Calculated mean nearest-neighbour distance and minimum direct gap for films with (11-20) faces

The following mean nearest-neighbour distance and minimum direct gap of 17 films with (11-20) faces were calculated with the unnamed code at the r2SCAN level.

| crystal | crystal structure | film | mean nearest-neighbour distance (Å) | minimum direct gap (eV) |
|---|---|---|---|---|
| Hf2CN4(11-20) | P-3m1 | 3.5 Å | 1.6602 | 1.94 |
| KClO3(11-20) | R3m | 11.4 Å | 1.7511 | 5.81 |
| KSrCO3F(11-20) | P-6m2 | 10.5 Å | 1.8223 | 4.30 |
| AlBiO3(11-20) | R3c | 5.4 Å | 1.8712 | 2.96 |
| ZnMoN2(11-20) | P6_3/mmc | 4.3 Å | 1.8835 | 0.48 |
| Si2GeC(11-20) | P3m1 | 3.5 Å | 1.9148 | 0.28 |
| NaNbO3(11-20) | R3c | 11.0 Å | 1.9644 | 3.06 |
| MgZnO2(11-20) | R-3m | 6.0 Å | 1.9902 | 1.39 |
| MgS2(11-20) | R-3m | 4.0 Å | 2.2030 | 2.29 |
| Al2In2P3N(11-20) | P3m1 | 7.7 Å | 2.2491 | 1.46 |
| Mg2Zn2SeS3(11-20) | P3m1 | 9.9 Å | 2.3488 | 3.03 |
| ZnInAsSe(11-20) | R3m | 12.5 Å | 2.4795 | 1.41 |
| CdS(11-20) | wurtzite | 8.4 Å | 2.4828 | 2.29 |
| MgSe(11-20) | – | 8 Å, Se at the surface | 2.5137 | 3.54 |
| In4AsP3(11-20) | P3m1 | 6.3 Å | 2.5416 | 1.52 |
| Cs2O(11-20) | R-3m | 4.1 Å | 2.6408 | 1.06 |
| NaBiS2(11-20) | R-3m | 16.3 Å | 2.6835 | 1.95 |

- Among these crystals, the largest mean nearest-neighbour distance belongs to NaBiS2(11-20) and the smallest mean nearest-neighbour distance to Hf2CN4(11-20).
- The mean nearest-neighbour distance and the minimum direct gap show no clear relation in this table.
- Similar mean nearest-neighbour distances (1.8712 Å for AlBiO3(11-20), 1.8835 Å for ZnMoN2(11-20)) come here with clearly different minimum direct gaps, 2.96 eV and 0.48 eV.